Table of effective hole mass, effective electron mass and band gap for crystals with the half-Heusler structure

This table gives calculated values of the effective hole mass, effective electron mass and band gap for 7 crystals with the half-Heusler structure. The calculations were carried out with LDA in PySCF 2.15.1. Structural relaxation was done separately, with r2SCAN, before the properties were calculated.

| crystal | hole mass (mₑ) | electron mass (mₑ) | band gap (eV) |
|---|---|---|---|
| NbInPt | 0.189 | 0.134 | 0.6 |
| NbTlPt | 0.200 | 0.160 | 0.7 |
| TaIrGe | 0.605 | 0.269 | 0.9 |
| HfRhP | 0.322 | 0.287 | 0.8 |
| ZrSO | 0.578 | 0.432 | 1.0 |
| HfPdGe | 0.415 | 0.617 | 0.6 |
| ZrPdGe | 0.522 | 0.692 | 0.7 |

In general, the effective hole mass is larger where the band gap is larger, with some exceptions. A case that does not fit is that of NbTlPt and HfPdGe. The band gap is 0.7 eV for NbTlPt and 0.6 eV for HfPdGe, and the effective hole mass is 0.200 mₑ and 0.415 mₑ, so the crystal with the larger band gap here has the smaller effective hole mass.